Crystals that contain aluminium, computed estimated Vickers hardness, Debye temperature and Poisson's ratio

The table holds calculated estimated Vickers hardness, Debye temperature and Poisson's ratio of 12 crystals that contain aluminium. Method: PBEsol. Program: VASP.

```
crystal,estimated Vickers hardness (GPa),elastic Debye temperature (K),Poisson's ratio
Al2PN (Pmn2_1),8,580,0.313
AlIn3N4 (Pmm2),10,442,0.310
GaAlSb2 (P2/m),4,251,0.276
Al2GaInSb2As2 (Pmm2),5,277,0.274
Al4As3P (P-43m),6,409,0.271
Al3SbAs2 (Imm2),5,340,0.271
Al3PN2 (Imm2),12,727,0.270
Al2Ga3InN6 (R3),15,621,0.270
Al3BAs4 (R3m),7,402,0.267
Al2Ga2Sb3P (P-4m2),5,295,0.265
AlGa2BP2N2 (Pm),12,607,0.256
AlGa2As2P (Imm2),7,375,0.254
```

The Poisson's ratio is highest for Al2PN (0.313) and lowest for AlGa2As2P (0.254). No clear link between the Poisson's ratio and the estimated Vickers hardness appears here. 6 crystals contain gallium. Their mean Poisson's ratio is 0.266. For the others it is 0.284.